I ran PBE calculations in VASP for 9 crystals that contain sulfur. The table gives their band gap, mean nearest-neighbour distance and density. The mean atomic mass was not calculated. It is read off from the formula of each crystal.

| crystal | mean atomic mass (u) | band gap (eV) | mean nearest-neighbour distance (Å) | density (g/cm³) |
|---|---|---|---|---|
| Cd3Pb3Se4S2 (P4mm) | 111.57 | 0.000 | 2.8069 | 7.1 |
| Cd2Hg2TeSe2S (Cmm2) | 117.95 | 0.000 | 2.6616 | 6.4 |
| Rh2S3 (R-3c) | 60.40 | 0.449 | 2.3592 | 6.1 |
| Zn4Sb2S (P4/mmm) | 76.73 | 0.000 | 2.7094 | 5.4 |
| BaPbSO5 (Cm) | 57.07 | 3.516 | 1.8135 | 5.4 |
| GaAgSeS (Cc) | 72.16 | 0.555 | 2.4113 | 5.0 |
| ZrCS (C2/m) | 45.10 | 0.000 | 1.9164 | 4.9 |
| LiNbSO (P222_1) | 36.98 | 0.000 | 2.1088 | 3.8 |
| SiGeSn2S8 (Pmmm) | 49.55 | 0.000 | 2.4210 | 3.7 |

The density of Cd3Pb3Se4S2 is the highest here, 7.1 g/cm³. The density of SiGeSn2S8 is the lowest, 3.7 g/cm³. Crystals with a higher density mostly have a higher mean atomic mass as well. It is a tendency, not a strict rule. Against this, Rh2S3 has a higher density than Zn4Sb2S (6.1 g/cm³ against 5.4 g/cm³). Its mean atomic mass, 60.40 u, is lower than that of Zn4Sb2S, 76.73 u. The atoms of Zn4Sb2S are heavier than those of Rh2S3. Even so, Zn4Sb2S is less dense. Each atom in Zn4Sb2S has 23.42 Å³ of space, against 16.50 Å³ in Rh2S3. Since density is mean atomic mass divided by volume per atom, the extra room outweighs the extra mass.